Quantum ESPRESSO 7.5 was used with PBEsol for all entries. The table holds density of states near the Fermi level and net spin moment per atom. It covers 8 films with (10-10) faces that contain antimony.

| crystal | crystal structure | film | DOS within 0.2 eV of the Fermi level (states/eV per atom) | net moment per atom (μB) |
|---|---|---|---|---|
| MnSb(10-10) | NiAs type | 6.9 Å | 0.6 | 1.7 |
| CrSb(10-10) | NiAs type | 13.7 Å | 0.5 | 1.4 |
| FeSb(10-10) | NiAs type | 3.4 Å | 1.2 | 1.2 |
| CrPtSb2(10-10) | P-3m1 | 10.7 Å | 0.5 | 0.8 |
| CrPdSiSb(10-10) | – | 7 Å, Si at the surface | 0.6 | 0.8 |
| CrPdSb2(10-10) | P-3m1 | 10.6 Å | 0.6 | 0.7 |
| CrPdSbAs(10-10) | – | 7 Å, As at the surface | 0.6 | 0.7 |
| CrPdSbP(10-10) | – | 7 Å, P at the surface | 0.6 | 0.6 |

Compare the density of states near the Fermi level with the net spin moment per atom. No clear pattern appears.